The table below lists the ionisation energy and band gap of 13 single layers, all calculated with HSE06 in the unnamed code. Structural relaxation was carried out earlier with PBE and not repeated for these calculations.

<table>
<tr><th>crystal</th><th>ionisation energy (eV)</th><th>band gap (eV)</th></tr>
<tr><td>ZnPb2O3</td><td>4.999</td><td>3.251</td></tr>
<tr><td>Hf4PtSe2S8</td><td>6.492</td><td>1.720</td></tr>
<tr><td>MnZnCl4</td><td>7.916</td><td>4.583</td></tr>
<tr><td>Zr2TiSe6</td><td>5.919</td><td>0.859</td></tr>
<tr><td>ZnGe2O3</td><td>5.419</td><td>3.050</td></tr>
<tr><td>GaN</td><td>6.001</td><td>3.406</td></tr>
<tr><td>ZnSn2O3</td><td>5.493</td><td>2.973</td></tr>
<tr><td>GaAlN2</td><td>6.022</td><td>3.782</td></tr>
<tr><td>GaAl3N4</td><td>6.035</td><td>3.907</td></tr>
<tr><td>MgMnZn2Cl8</td><td>7.968</td><td>4.866</td></tr>
<tr><td>MnBr2</td><td>7.328</td><td>4.178</td></tr>
<tr><td>Hf4PtTeSeS8</td><td>5.482</td><td>0.725</td></tr>
<tr><td>CrClO</td><td>7.722</td><td>3.364</td></tr>
</table>

The ionisation energy and the band gap tend to rise together: a higher ionisation energy mostly goes with a larger band gap. One case running against this is Zr2TiSe6, whose ionisation energy (5.919 eV) exceeds that of ZnPb2O3 (4.999 eV) while its band gap (0.859 eV) is smaller than that of ZnPb2O3 (3.251 eV). Another counter-example is given by Hf4PtSe2S8 and GaN. Although Hf4PtSe2S8 has a higher ionisation energy (6.492 eV, against 6.001 eV for GaN), its band gap of 1.720 eV is smaller than the 3.406 eV found for GaN. The mean ionisation energy is 7.869 eV among the 3 crystals that contain chlorine and 5.919 eV among those that do not. The highest ionisation energy in the table belongs to MgMnZn2Cl8, at 7.968 eV, and the lowest to ZnPb2O3, at 4.999 eV.